Computed maximum gap near the Fermi level, distance to the site's neighbours, maximum atomic spin moment and change in volume per atom for point defects in crystals that contain oxygen

For this numerical experiment the maximum gap near the Fermi level, distance to the site's neighbours, maximum atomic spin moment and change in volume per atom of 10 point defects in crystals that contain oxygen were calculated with PBEsol, using the unnamed code, and the results are collected in the following table.

```
crystal	crystal structure	defect	max. gap near the Fermi level (eV)	mean distance to neighbours (Å)	max. spin moment of an atom (μB)	change in volume (%)
BiFeO3	R3c	Ag-doped, cell of 30 atoms	0.2	2.495	3.46	-3.3
NbInO4	P2/c	Zn-doped, cell of 24 atoms	3.2	2.117	0.12	-1.5
LiTaO3	R3c	25% Ga	3.8	1.972	0.53	-0.8
MgZnO2	Pmn2_1	Ag-doped, cell of 32 atoms	1.2	2.202	0.28	1.9
Al2O3	R-3c	Hg-doped, cell of 70 atoms	4.1	2.195	0.20	2.1
MgO	rock salt	6.25% Nb	4.0	2.215	1.59	2.2
TiSi2O6	C222	Yb-doped, cell of 36 atoms	3.7	2.042	0.96	3.0
La2O3	C2/m	16.7% Ba, −4.5% biaxial strain in the (11-20) plane	3.2	2.678	0.48	4.3
ZrO2	Pca2_1	25% Ca	3.5	2.345	0.53	5.7
Li2O	Pnma	Cd-doped, cell of 48 atoms	2.9	2.346	0.16	6.0
```

Sorting the crystals by maximum atomic spin moment does not bring their change in volume per atom into any recognizable order. Within the table, Ag-doped BiFeO3 has the largest maximum atomic spin moment, at 3.46 μB, while Zn-doped NbInO4 has the smallest, at 0.12 μB.